Effective hole mass and effective electron mass computed for crystals that contain germanium

For 16 crystals that contain germanium, effective hole mass and effective electron mass were computed at the LDA level with GPAW 26.7.0, as listed below. The calculations used structures previously relaxed with r2SCAN+rVV10. The mean atomic mass is not a calculated result. It follows from the formula.

```
crystal	structure	mean atomic mass (u)	hole mass (mₑ)	electron mass (mₑ)
GeBi3SbTe7	P3m1	142.88	0.14	0.1
Ge2Sn2Te2SeS	Pm	93.61	0.22	0.3
GeSn3Se4	Cmc2_1	93.08	0.36	0.2
Ge2TeSe	Pmn2_1	87.96	0.24	0.3
Ge2TeSe	Pmc2_1	87.96	0.43	0.2
Ge2TeSe	P2_1/m	87.96	0.58	0.2
Ge3SnTeSe3	Pm	87.64	0.36	0.4
Ge2Sn2TeSe2S	Pm	87.54	0.51	0.2
GeSnSe2	Pm	87.32	0.33	0.3
Ge5Sn3Se8	Cm	84.44	0.44	0.3
GeICl	Pnma	78.33	0.76	0.4
Ge4Se3S	P-1	69.94	1.20	0.2
Ge4Se3S	Cc	69.94	1.61	0.3
Sc2Ge2S5	P-3m1	43.94	0.66	0.3
Ge3SnO6	R3	43.26	0.89	1.2
MgZrGe2O5	P3m1	37.86	3.98	0.7
```

The effective hole mass and the mean atomic mass tend to move in opposite directions across the table. Compare Ge2TeSe (P2_1/m) with GeSnSe2: effective hole mass 0.58 mₑ and 0.33 mₑ, mean atomic mass 87.96 u and 87.32 u. Here the larger effective hole mass comes with the higher mean atomic mass. GeSn3Se4 is another exception. Its effective hole mass is larger than that of Ge2TeSe (Pmn2_1) (0.36 mₑ against 0.24 mₑ), yet its mean atomic mass is higher than that of Ge2TeSe (Pmn2_1) (93.08 u against 87.96 u).